## Minimum optical phonon frequency and longitudinal speed of sound for a set of crystals of space group P2_1/m

Calculated with MACE-MPA-0 in MACE, the minimum optical phonon frequency and longitudinal speed of sound of 7 crystals of space group P2_1/m are collected in the table below.

```
crystal   min. optical phonon at Γ (cm⁻¹)  longitudinal speed of sound (km/s)
SiGeSn2                             38.97                                3.93
ZrHfPtP                             69.01                                4.57
Pd2SiGe                             81.34                                4.78
Co2PdPt                             67.74                                4.99
PdPtSi2                             50.46                                5.04
CoNiSiGe                           122.51                                6.00
CoNiB2                             156.32                                7.48
```

Of all entries, CoNiB2 has the highest minimum optical phonon frequency at 156.32 cm⁻¹, while SiGeSn2 has the lowest at 38.97 cm⁻¹. By and large, longitudinal speed of sound increases along with minimum optical phonon frequency across these crystals. Against the tendency, ZrHfPtP shows a higher minimum optical phonon frequency than PdPtSi2 (69.01 cm⁻¹ vs. 50.46 cm⁻¹), while its longitudinal speed of sound is lower (4.57 km/s vs. 5.04 km/s).